Using HSE06 in VASP 6.6.1, we obtain the minimum direct gaps of 19 crystals of three elements. The table below lists the results. We use crystal structures that were relaxed beforehand with r2SCAN. The mean atomic mass is given by the formula and is not a calculated result.

| crystal | structure | mean atomic mass (u) | minimum direct gap (eV) |
|---|---|---|---|
| MgAl2O4 | spinel | 20.32 | 7.197 |
| Ca2SiO4 | I4/mmm | 24.61 | 6.970 |
| Si2GeO6 | C222 | 24.98 | 6.700 |
| ScAlO3 | R32 | 23.99 | 6.389 |
| TiSi3O8 | P3 | 21.68 | 6.216 |
| Ti2GeO6 | C222 | 29.37 | 5.362 |
| ScBiO3 | R3c | 60.39 | 4.319 |
| AgNbO3 | R-3 | 49.75 | 3.963 |
| CsCdCl3 | cubic perovskite | 70.33 | 3.707 |
| ZrTi2O6 | Immm | 31.44 | 3.055 |
| LaSeO | Cmce | 77.96 | 2.311 |
| Al3AsP2 | Imm2 | 36.30 | 2.296 |
| Sc2TeS2 | Immm | 56.33 | 2.195 |
| SrZn2N2 | P-3m1 | 49.28 | 1.634 |
| Y2ScN3 | Immm | 44.13 | 1.570 |
| W2MoSi6 | C222 | 70.24 | 1.039 |
| Si4Ge11Sn | Pm | 64.37 | 0.664 |
| SrCd2Sb2 | P-3m1 | 111.19 | 0.662 |
| HgCdTe2 | R3m | 142.05 | 0.489 |

The mean atomic mass and the minimum direct gap largely run against each other: a higher mean atomic mass usually comes with a smaller minimum direct gap. An exception is CsCdCl3: its mean atomic mass of 70.33 u is higher than that of Y2ScN3 (44.13 u), while its minimum direct gap of 3.707 eV is larger than that of Y2ScN3 (1.570 eV). Of the crystals in the table, 10 contain oxygen. Their mean minimum direct gap is 5.248 eV, that of the others 1.584 eV.